A table of distance to the site's neighbours and change in volume per atom for point defects in crystals that contain oxygen

The following table gives 10 point defects in crystals that contain oxygen together with their distance to the site's neighbours and change in volume per atom, as obtained from PBEsol calculations run in Quantum ESPRESSO 7.5.

```json
[
  {"crystal": "Ba2HfTiO6", "crystal structure": "Fm-3m", "defect": "Fe-doped, cell of 40 atoms", "mean distance to neighbours (Å)": 1.9358, "change in volume (%)": -1.3},
  {"crystal": "ZnHgO2", "crystal structure": "R3m", "defect": "12.5% N", "mean distance to neighbours (Å)": 2.0006, "change in volume (%)": -0.8},
  {"crystal": "Zr3HfO8", "crystal structure": "Pmm2", "defect": "Nb-doped, cell of 24 atoms", "mean distance to neighbours (Å)": 2.0078, "change in volume (%)": -0.6},
  {"crystal": "ZnO", "crystal structure": "Imm2", "defect": "12.5% N, −4.5% biaxial strain in the (110) plane", "mean distance to neighbours (Å)": 1.9075, "change in volume (%)": -0.1},
  {"crystal": "MgZn4O5", "crystal structure": "Imm2", "defect": "12.5% Fe", "mean distance to neighbours (Å)": 1.9508, "change in volume (%)": 0.5},
  {"crystal": "LiInO2", "crystal structure": "I4_1/amd", "defect": "10% Ni, +1.2% biaxial strain in the (001) plane", "mean distance to neighbours (Å)": 2.2224, "change in volume (%)": 1.2},
  {"crystal": "MgZnO2", "crystal structure": "P3m1", "defect": "25% Ga", "mean distance to neighbours (Å)": 1.9702, "change in volume (%)": 1.9},
  {"crystal": "Na6S2ClO8F", "crystal structure": "Fm-3m", "defect": "Ca-doped, cell of 36 atoms", "mean distance to neighbours (Å)": 2.3674, "change in volume (%)": 2.2},
  {"crystal": "La2O3", "crystal structure": "P-3m1", "defect": "5.56% Si", "mean distance to neighbours (Å)": 2.9399, "change in volume (%)": 4.7},
  {"crystal": "AlCuO2", "crystal structure": "P6_3/mmc", "defect": "12.5% Pb", "mean distance to neighbours (Å)": 2.1984, "change in volume (%)": 7.8}
]
```

The change in volume per atom is largest for AlCuO2 with 12.5% Pb (7.8 %) and smallest for Fe-doped Ba2HfTiO6 (-1.3 %). The change in volume per atom follows the distance to the site's neighbours fairly well here. In most pairs of crystals, the one with the larger distance to the site's neighbours also has the larger change in volume per atom. Look at ZnHgO2 with 12.5% N and ZnO with 12.5% N to see that the rule is not strict: ZnHgO2 with 12.5% N has a larger distance to the site's neighbours (2.0006 Å against 1.9075 Å), but a smaller change in volume per atom (-0.8 % against -0.1 %). Compare LiInO2 with 10% Ni and AlCuO2 with 12.5% Pb. Their distance to the site's neighbours is very similar, 2.2224 Å against 2.1984 Å, while the change in volume per atom is 1.2 % for LiInO2 with 10% Ni and 7.8 % for AlCuO2 with 12.5% Pb.